### Computed minimum direct gaps of crystals of space group Imm2

Calculations with r2SCAN in GPAW 26.7.0 gave the minimum direct gaps of 15 crystals of space group Imm2, which are listed in the table. The crystal structures had been relaxed with PBEsol before these calculations. Mean atomic masses were taken from the formulas, not from the calculations.

| crystal | minimum direct gap (eV) | mean atomic mass (u) |
|---|---|---|
| Mg3TeSeS | 2.7 | 51.92 |
| NaNO2 | 3.0 | 17.25 |
| Al3SbAs2 | 1.4 | 58.76 |
| Sc2Al2GaSb5 | 1.0 | 82.24 |
| AlGa2AsP2 | 1.9 | 50.55 |
| Al2InP3 | 2.0 | 43.62 |
| Sc2GeTe2Se2 | 0.6 | 82.24 |
| ZnCd2Te3 | 1.4 | 112.17 |
| In3As2P | 0.4 | 87.55 |
| AlGaInP3 | 1.9 | 50.74 |
| Al2GaAs3 | 2.0 | 58.08 |
| Si5Ge | 1.3 | 35.51 |
| GaIn4P5 | 1.2 | 68.39 |
| LaLuAl2O6 | 5.0 | 46.38 |
| Ga5SbAs4 | 0.5 | 77.01 |

Where the mean atomic mass was higher, the minimum direct gap was mostly smaller. Al2GaAs3 and Si5Ge did not fit this. The mean atomic mass of Al2GaAs3 was higher (58.08 u against 35.51 u), but its minimum direct gap, 2.0 eV, was larger than the 1.3 eV of Si5Ge.